Listed here are 10 films that contain carbon and their work function and mean nearest-neighbour distance, each value calculated by VASP with PBEsol.

| crystal | crystal structure | film | work function (eV) | mean nearest-neighbour distance (Å) |
|---|---|---|---|---|
| TaSiC2(11-20) | P3m1 | 4.8 Å | 4.33 | 1.8864 |
| HfNbC2(001) | – | 9 Å, Hf at the surface | 3.61 | 2.2036 |
| TaVC2(110) | P4/mmm | 4.3 Å | 3.63 | 2.0579 |
| ZrTaC2(10-10) | R-3m | 3.7 Å | 3.25 | 2.1262 |
| VSiC2(11-20) | R3m | 7.7 Å | 4.52 | 1.8536 |
| TaNbC(11-20) | P3m1 | 7.8 Å | 3.56 | 2.1120 |
| Ta2VC3(010) | Immm | 4.4 Å | 3.60 | 2.0908 |
| HfTiC(11-20) | R3m | 7.9 Å | 3.17 | 2.0974 |
| TaVC(11-20) | P3m1 | 6.0 Å | 3.64 | 2.0108 |
| HfTi2CN2(010) | Imm2 | 8.7 Å | 3.07 | 2.0769 |

Mean nearest-neighbour distance tends to be smaller where work function is larger. Compare HfNbC2(001) and HfTi2CN2(010). HfNbC2(001) has a larger work function (3.61 eV vs 3.07 eV), but its mean nearest-neighbour distance is larger: 2.2036 Å vs 2.0769 Å. The mean nearest-neighbour distance of HfNbC2(001), 2.2036 Å, is the largest in the table. That of VSiC2(11-20), 1.8536 Å, is the smallest.